## Results for films that contain tin: ionisation energy and band gap

For 9 films that contain tin, ionisation energy and band gap were calculated with r2SCAN in VASP 6.6.1 and are given in the table. The structures used here came from an earlier relaxation with PBE.

| crystal | crystal structure | film | ionisation energy (eV) | band gap (eV) |
|---|---|---|---|---|
| Sn2Sb2Se5(010) | Cm | 8.9 Å | 4.8 | 0.225 |
| PtSnSe4(110) | Imma | 8.2 Å | 5.7 | 0.451 |
| SnPbSe2(100) | P4/nmm | 6.5 Å | 4.6 | 0.634 |
| GeSnO4(100) | Pmn2_1 | 9.3 Å | 7.0 | 0.781 |
| Si2Ge2SnC(010) | Cm | 3.7 Å | 5.0 | 0.929 |
| SnS(010) | Pnma | 8.1 Å | 5.3 | 1.292 |
| SnO2(100) | Pbcn | 9.6 Å | 8.3 | 1.381 |
| TiSnO4(010) | Cmmm | 13.4 Å | 7.7 | 2.204 |
| Cs2SnCl6(100) | Fm-3m | 15.2 Å | 7.5 | 3.076 |

Where the ionisation energy was higher, the band gap was mostly larger too. Against this tendency, PtSnSe4(110) had a higher ionisation energy than Si2Ge2SnC(010) (5.7 eV and 5.0 eV) but a smaller band gap (0.451 eV and 0.929 eV). A further case was recorded for GeSnO4(100) and SnS(010). Of the two, GeSnO4(100) had the higher ionisation energy, at 7.0 eV against 5.3 eV. Its band gap, however, was smaller: 0.781 eV for GeSnO4(100) against 1.292 eV for SnS(010). Of the crystals listed, Cs2SnCl6(100) had the largest band gap, 3.076 eV, and Sn2Sb2Se5(010) the smallest band gap, 0.225 eV. The 3 crystals that contain selenium had a mean band gap of 0.437 eV, the others one of 1.611 eV.